Computed distance to the site's neighbours and change in volume per atom, manganese-doped crystals

This table holds the distance to the site's neighbours and change in volume per atom of 14 manganese-doped crystals, calculated with PET-OMat-S in UPET.

| crystal | crystal structure | defect | mean distance to neighbours (Å) | change in volume (%) |
|---|---|---|---|---|
| NbW2Mo2C5 | P3m1 | Mn-doped, cell of 40 atoms | 2.16 | −1.1 |
| Mg2ZnAuSn2 | R3m | Mn-doped, cell of 24 atoms | 2.74 | −1.3 |
| GaCuSe2 | I-42d | Mn-doped, −1.6% biaxial strain in the (001) plane, cell of 32 atoms | 2.48 | 1.1 |
| AlCoCu2 | P4mm | Mn-doped, cell of 32 atoms | 2.67 | 0.5 |
| LiFeP | P4/nmm | Mn-doped, cell of 24 atoms | 2.24 | 0.4 |
| Pt3IrSi4 | Pm | Mn-doped, cell of 32 atoms | 2.60 | −0.9 |
| NiCu | P4/mmm | Mn-doped, cell of 32 atoms | 2.51 | 0.3 |
| Li4Co3OF8 | Cm | Mn-doped, cell of 48 atoms | 2.15 | 1.0 |
| Ge5Sn | P3m1 | Mn-doped, cell of 24 atoms | 2.44 | −3.0 |
| AgPt3 | Cu3Au type | Mn-doped, cell of 32 atoms | 2.77 | −0.8 |
| Al2CoRu | Heusler | Mn-doped, cell of 32 atoms | 2.59 | 0.1 |
| GaN | zinc blende | Mn-doped, cell of 32 atoms | 1.98 | 0.3 |
| AlPt | P2_13 | Mn-doped, cell of 32 atoms | 2.65 | −0.3 |
| InCu3O2 | R-3m | Mn-doped, cell of 24 atoms | 1.99 | −3.4 |

The distance to the site's neighbours ranges from 1.98 Å for Mn-doped GaN to 2.77 Å for Mn-doped AgPt3. I see no clear relation between change in volume per atom and distance to the site's neighbours in this table. Mean distance to the site's neighbours: 2.67 Å for the 3 crystals that contain platinum, 2.36 Å for the others.